Calculations with vdW-DF-cx in SIESTA provided the minimum direct gap, effective hole mass and effective electron mass for the 10 crystals that contain hafnium in the following table. No calculation is needed for the mean atomic mass, which is determined by the formula.

| crystal | minimum direct gap (eV) | hole mass (mₑ) | mean atomic mass (u) | electron mass (mₑ) |
|---|---|---|---|---|
| HfPbN2 (P4/nmm) | 0.65 | 0.24 | 103.4 | 0.2 |
| Hf3Se2S4 (P3m1) | 1.32 | 0.30 | 91.3 | 0.5 |
| HfTi3N4Cl4 (Cmm2) | 0.80 | 0.35 | 43.3 | 0.4 |
| HfPtSi (half-Heusler) | 2.11 | 0.45 | 133.9 | 1.0 |
| HfNiGe (half-Heusler) | 1.28 | 0.54 | 103.3 | 0.6 |
| LiHfAlPd (F-43m) | 1.22 | 0.66 | 79.7 | 0.9 |
| HfBN2Cl (I-4m2) | 3.10 | 0.95 | 50.6 | 1.2 |
| HfSiC2 (P6_3mc) | 1.04 | 1.35 | 57.6 | 0.5 |
| Hf3TiO8 (I-42m) | 3.51 | 1.55 | 59.3 | 2.9 |
| HfSiO4 (Cmmm) | 1.76 | 1.63 | 45.1 | 0.5 |

Where the minimum direct gap is larger, the effective electron mass is in most cases larger too. For HfSiO4 and LiHfAlPd, the tendency is reversed. Although HfSiO4 has the larger minimum direct gap (1.76 eV against 1.22 eV), its effective electron mass of 0.5 mₑ is smaller than that of LiHfAlPd, 0.9 mₑ. The minimum direct gap ranges from 0.65 eV for HfPbN2 to 3.51 eV for Hf3TiO8.